The table below lists the surface energy and mean nearest-neighbour distance of 14 films that contain cobalt, all calculated with SevenNet-0 in SevenNet.

```
crystal	crystal structure	film	surface energy (J/m²)	mean nearest-neighbour distance (Å)
MnCoSn(11-20)	P6_3/mmc	4.3 Å	0.97	2.5177
CoRh(001)	C2/m	15.8 Å	1.84	2.4998
Al2CoRu(110)	P4/mmm	10.3 Å	2.36	2.4740
MnGaCo2(110)	Heusler	4.0 Å	1.87	2.4392
Al2CoCu(010)	Pmc2_1	15.3 Å	1.61	2.4289
CoCu(11-20)	R-3m	6.2 Å	1.92	2.3988
FeCoNi(11-20)	P3m1	4.9 Å	2.08	2.3914
TiAl2CoNi2(11-20)	P3m1	4.1 Å	1.65	2.3832
Fe3Co2(0001)	R-3m	12.3 Å	2.33	2.3681
CoNiSi4(001)	C2/m	19.2 Å	1.20	2.2964
CoRuSi2(100)	P2_1	4.6 Å	2.14	2.2962
Co2NiSi6(100)	Immm	5.7 Å	1.01	2.2737
MnCoB2(100)	Pmn2_1	6.0 Å	2.60	1.9330
Sc3CoC4(100)	Immm	6.8 Å	1.61	1.8300
```

In this table, the mean nearest-neighbour distance and the surface energy show no clear relation to each other. Little separates CoRuSi2(100) and Co2NiSi6(100) in mean nearest-neighbour distance (2.2962 Å and 2.2737 Å), but their surface energy clearly differs, at 2.14 J/m² and 1.01 J/m² respectively.